Gap between filled and empty levels and defect formation energy for a set of point defects in crystals that contain nitrogen

GPAW 26.7.0 calculations at the r2SCAN level gave the gap between filled and empty levels and defect formation energy of 16 point defects in crystals that contain nitrogen shown in the table.

```
crystal,crystal structure,defect,gap between filled and empty levels (eV),defect formation energy (eV)
ZnSnN2,R3m,"H interstitial, cell of 29 atoms",0.000,-0.2
Zr3Si3N8,R3,"N vacancy (next to 2 Si), cell of 27 atoms",0.660,3.7
AlBN2,R3m,"Al-on-B antisite, cell of 28 atoms",3.777,-1.5
Sn3N4,Fd-3m,"Sn vacancy (6-fold site), cell of 27 atoms",0.000,7.7
Sc2AlInN4,Pmm2,"Al-on-In antisite, cell of 32 atoms",1.625,-2.8
SiGe5N8,Pm,"N vacancy (site 5 of 8), cell of 27 atoms",0.000,2.9
Si2Ge3SnN8,Pm,"Ge vacancy (site 3 of 3), cell of 27 atoms",0.000,9.0
Cu3N,ReO3 type,"Cu vacancy, cell of 31 atoms",0.000,0.6
AlIn2N3,P3m1,"In vacancy (site 2 of 4), cell of 35 atoms",0.211,6.4
H4NF,P6_3mc,"H vacancy (site 1 of 2), cell of 35 atoms",2.998,3.1
MgSnN2,R3m,"N vacancy (next to 1 Mg and 3 Sn), cell of 27 atoms",0.000,2.0
Si5SnN8,Pm,"N vacancy (site 4 of 8), cell of 27 atoms",0.000,3.2
Na3BN2,P2_1/c,"B vacancy, cell of 23 atoms",0.160,5.1
Al2InN3,Cmc2_1,"In-on-Al antisite (site 1 of 2), cell of 24 atoms",1.896,3.4
Al5InN6,Cm,"Al vacancy (site 1 of 5), cell of 35 atoms",0.354,9.2
TiWN2,Pmm2,"W vacancy, cell of 31 atoms",0.000,2.2
```

The values show no clear connection between defect formation energy and gap between filled and empty levels. With 9.2 eV, the Al vacancy in Al5InN6 has the highest defect formation energy in the table, while the Al-on-In antisite in Sc2AlInN4 has the lowest, -2.8 eV.

Only neutral defects are considered, with energies given for exchange of atoms with the pure elements.